## Crystals with the Heusler structure that contain copper compared by Poisson's ratio, elastic constant C12, Fermi velocity and shear modulus

Here we compare 7 crystals with the Heusler structure that contain copper. For each one the table gives the Poisson's ratio, elastic constant C12, Fermi velocity and shear modulus. The values come from PBEsol calculations in GPAW.

```
crystal  Poisson's ratio  C12 (GPa)  mean Fermi velocity (×10⁵ m/s)  shear modulus (GPa)
Mg2CdCu           0.3332         59                           12.14                 23.9
AlCu2Ag           0.4159        137                           12.53                 24.5
LuTlCu2           0.3283         86                            7.98                 39.1
LuYCu2            0.2873         58                            5.34                 41.0
YInCu2            0.3079         76                            6.87                 43.4
Al2CuIr           0.3742        176                            8.15                 50.9
ZnNi2Cu           0.3470        175                            5.98                 63.9
```

AlCu2Ag has the highest Fermi velocity in the table, at 12.53 ×10⁵ m/s. LuYCu2 has the lowest, at 5.34 ×10⁵ m/s. The Fermi velocity and the Poisson's ratio tend to rise together. A higher Fermi velocity usually goes with a higher Poisson's ratio. An exception is LuTlCu2 against ZnNi2Cu. Its Fermi velocity is higher (7.98 ×10⁵ m/s against 5.98 ×10⁵ m/s), yet its Poisson's ratio is lower (0.3283 against 0.3470).